The electronic permittivity, Poisson's ratio and Young's modulus of 14 crystals of space group P6_3/mmc follow. They were calculated with VASP, using PBEsol.

| crystal | electronic relative permittivity | Poisson's ratio | Young's modulus (GPa) |
|---|---|---|---|
| LiGaC | 11.26 | 0.250 | 119.1 |
| K3Mo2ClO7 | 2.97 | 0.327 | 28.9 |
| MgAgBO3 | 4.08 | 0.396 | 79.8 |
| GaBiO3 | 5.99 | 0.366 | 124.9 |
| CsCl | 2.15 | 0.393 | 7.3 |
| CsZnBr3 | 3.65 | 0.315 | 17.1 |
| YAgO2 | 5.11 | 0.379 | 85.1 |
| LiTaSe2 | 12.67 | 0.218 | 128.6 |
| AlAuS2 | 8.07 | 0.338 | 83.8 |
| LiTaO2 | 7.72 | 0.227 | 283.2 |
| YCuO2 | 5.03 | 0.374 | 96.1 |
| YAuO2 | 5.69 | 0.397 | 77.6 |
| GaAgO2 | 6.24 | 0.357 | 133.8 |
| NaTaO2 | 7.38 | 0.220 | 278.2 |

There is a positive tendency. Where the Young's modulus is higher, the electronic permittivity is mostly higher too. Not every pair fits. For GaBiO3 the Young's modulus is 124.9 GPa and the electronic permittivity is 5.99. For AlAuS2 they are 83.8 GPa and 8.07. The electronic permittivity of GaBiO3 is lower, although its Young's modulus is higher. The electronic permittivity increases step by step in YCuO2 5.03, YAgO2 5.11, YAuO2 5.69. Only one element changes, down the group. Of the crystals listed, 3 contain lithium. Mean electronic permittivity: 10.55. Mean for the remainder: 5.12. The electronic permittivity is highest for LiTaSe2, 12.67, and lowest for CsCl, 2.15.